This table collects calculated effective electron mass, band gap and effective hole mass for 17 crystals of 5 elements, obtained with mBJ as implemented in VASP. Structural relaxation preceded the calculations and was done with PBEsol.

| crystal | electron mass (mₑ) | band gap (eV) | hole mass (mₑ) |
|---|---|---|---|
| Ga3In3Sb3AsP2 (Pm) | 0.08 | 0.449 | 0.141 |
| AlGa2InSb2As2 (Pm) | 0.12 | 0.693 | 0.178 |
| Al2GaInSb2As2 (Pm) | 0.13 | 0.757 | 0.225 |
| ZnHgSiSe2S2 (P-4) | 0.28 | 1.945 | 0.646 |
| Hg2Pb2Te2SeS (Pmm2) | 0.29 | 0.639 | 0.719 |
| HfSi2Ge4SnO16 (C2/m) | 0.38 | 3.917 | 1.797 |
| K4AgAuSbAs (Cm) | 0.45 | 1.831 | 2.338 |
| ScAlGaInO6 (Cm) | 0.45 | 4.885 | 3.640 |
| ZrHfSn2Pb4O12 (Amm2) | 0.47 | 3.389 | 0.754 |
| GaInP2N4O2 (P1) | 0.47 | 4.094 | 2.286 |
| HfSiGeSnO8 (I-4m2) | 0.49 | 4.612 | 2.857 |
| ZrHfGeSnO8 (Pm) | 0.50 | 3.664 | 2.086 |
| ZrHfSiSnO8 (Pmmm) | 0.67 | 3.085 | 2.963 |
| Zr2TiSnPb4O12 (I4mm) | 0.67 | 3.299 | 0.746 |
| ZrSi2GeN4O2 (P1) | 1.61 | 4.325 | 1.880 |
| LiTaNbHO6 (R3) | 1.96 | 3.753 | 1.995 |
| NbInSiGeO8 (I-4m2) | 2.44 | 3.802 | 1.786 |

Where the effective hole mass is larger, the band gap is in most cases larger too. This does not hold for K4AgAuSbAs and NbInSiGeO8. The effective hole mass of K4AgAuSbAs is larger (2.338 mₑ against 1.786 mₑ), while its band gap is smaller (1.831 eV against 3.802 eV).

Likewise, the pair of ZrHfSiSnO8 and HfSi2Ge4SnO16 does not follow the pattern, since ZrHfSiSnO8 has the larger effective hole mass (2.963 mₑ against 1.797 mₑ) while its band gap (3.085 eV) is smaller than that of HfSi2Ge4SnO16 (3.917 eV). The 11 crystals that contain oxygen have a mean effective hole mass of 2.072 mₑ, while the others average 0.708 mₑ.